The table lists density of states near the Fermi level, density and mean nearest-neighbour distance for 8 crystals that contain iridium, calculated at the PBE level with SIESTA 5.4.2. The formula alone fixes the mean atomic mass, so this column is not a computed result.

```json
[
  {"crystal": "IrMo", "structure": "CsCl type", "DOS within 0.2 eV of the Fermi level (states/eV per atom)": 1.985, "density (g/cm³)": 15.366, "mean nearest-neighbour distance (Å)": 2.72, "mean atomic mass (u)": 144.1},
  {"crystal": "CaIr2", "structure": "cubic Laves", "DOS within 0.2 eV of the Fermi level (states/eV per atom)": 1.015, "density (g/cm³)": 12.895, "mean nearest-neighbour distance (Å)": 2.84, "mean atomic mass (u)": 141.5},
  {"crystal": "FeNiPtIr", "structure": "P2/m", "DOS within 0.2 eV of the Fermi level (states/eV per atom)": 1.014, "density (g/cm³)": 15.364, "mean nearest-neighbour distance (Å)": 2.64, "mean atomic mass (u)": 125.5},
  {"crystal": "IrRuSi2", "structure": "P2_1", "DOS within 0.2 eV of the Fermi level (states/eV per atom)": 0.704, "density (g/cm³)": 10.724, "mean nearest-neighbour distance (Å)": 2.45, "mean atomic mass (u)": 87.4},
  {"crystal": "Ni3Ir3Si2Ge", "structure": "P-6", "DOS within 0.2 eV of the Fermi level (states/eV per atom)": 0.568, "density (g/cm³)": 12.668, "mean nearest-neighbour distance (Å)": 2.35, "mean atomic mass (u)": 97.9},
  {"crystal": "Ir2Sb", "structure": "antifluorite", "DOS within 0.2 eV of the Fermi level (states/eV per atom)": 0.348, "density (g/cm³)": 14.945, "mean nearest-neighbour distance (Å)": 2.63, "mean atomic mass (u)": 168.7},
  {"crystal": "Al2RhIr", "structure": "Heusler", "DOS within 0.2 eV of the Fermi level (states/eV per atom)": 0.328, "density (g/cm³)": 10.549, "mean nearest-neighbour distance (Å)": 2.61, "mean atomic mass (u)": 87.3},
  {"crystal": "NiIr3Si4", "structure": "R3", "DOS within 0.2 eV of the Fermi level (states/eV per atom)": 0.301, "density (g/cm³)": 11.788, "mean nearest-neighbour distance (Å)": 2.44, "mean atomic mass (u)": 93.5}
]
```

Where the density of states near the Fermi level is higher, the mean nearest-neighbour distance is mostly larger too. The tendency does not hold for IrRuSi2 and Ir2Sb. With a higher density of states near the Fermi level (0.704 states/eV per atom against 0.348 states/eV per atom), IrRuSi2 still has a smaller mean nearest-neighbour distance (2.45 Å against 2.63 Å). The density of states near the Fermi level of IrMo, 1.985 states/eV per atom, is the highest density of states near the Fermi level listed, while that of NiIr3Si4, 0.301 states/eV per atom, is the lowest density of states near the Fermi level.